# Calculated maximum gap near the Fermi level and distance to the site's neighbours for point defects in crystals that contain carbon

The table below lists the maximum gap near the Fermi level and distance to the site's neighbours of 7 point defects in crystals that contain carbon, all calculated with GFN1-xTB in tblite 0.8.0.

| crystal | crystal structure | defect | max. gap near the Fermi level (eV) | mean distance to neighbours (Å) |
|---|---|---|---|---|
| Si2GeC3 | P3m1 | 6.25% Al | 2.307 | 2.0654 |
| SiC | wurtzite | P-doped, −0.75% biaxial strain in the (0001) plane, cell of 36 atoms | 2.258 | 1.8535 |
| Si3SnC4 | P-43m | Bi-doped, cell of 64 atoms | 2.162 | 2.1637 |
| Si5SnC6 | P3m1 | In-doped, cell of 36 atoms | 2.058 | 2.2234 |
| Si7SnC8 | Pm | 12.5% N | 1.629 | 1.9436 |
| Si4SnC5 | R3m | As-doped, cell of 30 atoms | 1.558 | 2.2737 |
| C | R-3m | 3.12% B | 0.242 | 1.4963 |

Of all the entries, As-doped Si4SnC5 comes out with the largest distance to the site's neighbours (2.2737 Å) and C with 3.12% B with the smallest distance to the site's neighbours (1.4963 Å). Across these crystals, the maximum gap near the Fermi level and the distance to the site's neighbours do not appear to be related in any obvious way. Taking only the 4 crystals that contain tin, the mean distance to the site's neighbours is 2.1511 Å. For the others it is 1.8051 Å.